Computed Young's modulus, volume per atom and maximum zone-centre phonon frequency without LO shift of crystals that contain hafnium

Here I collect 19 crystals that contain hafnium and give their Young's modulus, volume per atom and maximum zone-centre phonon frequency without LO shift, each calculated with SevenNet-0 using SevenNet 0.13.0.

```
crystal             Young's modulus (GPa)  volume per atom (Å³)  max. phonon at Γ, no LO shift (cm⁻¹)
HfTaW (Imma)                       107.23                19.346                                   170
HfCrW (Imma)                       126.38                16.809                                   201
Hf3CoPd2Ge3 (Amm2)                 103.02                16.533                                   223
Zr4HfS10 (I4/m)                     76.87                20.456                                   313
ZrHf2TiSi4 (Pm)                    162.29                16.839                                   363
ZrHfSi4 (C2/m)                     158.73                16.645                                   404
HfTaO4 (P2_1/c)                    159.98                12.439                                   561
HfTi3NbN5 (R3m)                    268.89                10.325                                   570
HfTi6N7 (C2/m)                     337.54                 9.941                                   576
HfO2 (fluorite)                    276.33                10.891                                   585
HfTiCN (P4/mmm)                    368.78                11.098                                   602
HfTiC2 (R3m)                        88.66                14.645                                   610
Hf8C3N3 (Cm)                       229.32                13.885                                   625
HfTa5Si3C3 (Cm)                    183.95                14.281                                   630
Hf2TaWC4 (C2/m)                    291.50                11.620                                   647
HfTiCN (I-4m2)                     359.93                11.124                                   651
HfMo3N4 (P2/m)                     337.76                10.448                                   657
Hf3TiC3N (R3m)                     336.71                11.771                                   672
HfGe5N8 (F-43m)                    214.70                10.883                                   891
```

As a tendency, the volume per atom falls as the Young's modulus rises in this table. The tendency does not hold for HfTiCN (I-4m2) and HfTi3NbN5. The Young's modulus of HfTiCN (I-4m2) is 359.93 GPa and that of HfTi3NbN5 is 268.89 GPa, but the volume per atom of HfTiCN (I-4m2), 11.124 Å³, is larger than the 10.325 Å³ of HfTi3NbN5. Of all the crystals here, Zr4HfS10 has the largest volume per atom (20.456 Å³), while HfTi6N7 has the smallest (9.941 Å³). These calculations cannot tell us whether every one of these crystals can actually be made. Some are known only on paper.